Minimum direct gaps computed for crystals of space group R3m

Below are the minimum direct gaps of 7 crystals of space group R3m. The calculations used HSE06@PBE as implemented in GPAW. The geometries used here come from earlier relaxations with PBE. Mean atomic masses need no calculation of the kind above. They are read off the chemical formula.

| crystal | minimum direct gap (eV) | mean atomic mass (u) |
|---|---|---|
| NaBiSeS | 2.057 | 86 |
| Cs2GaTlBr3F3 | 2.401 | 84 |
| InBSbP | 1.178 | 70 |
| NaSbSeS | 1.669 | 64 |
| GeSnS2 | 0.464 | 64 |
| NaAsSeS | 2.191 | 52 |
| NaPSeS | 1.758 | 41 |

The minimum direct gap ranges from 0.464 eV for GeSnS2 to 2.401 eV for Cs2GaTlBr3F3. The minimum direct gap does not follow the mean atomic mass in any clear way here. For the 4 entries that contain selenium, the mean minimum direct gap comes to 1.919 eV. The other entries average 1.348 eV. The minimum direct gap neither rises nor falls all the way along the series NaPSeS 1.758 eV, NaAsSeS 2.191 eV, NaSbSeS 1.669 eV, NaBiSeS 2.057 eV.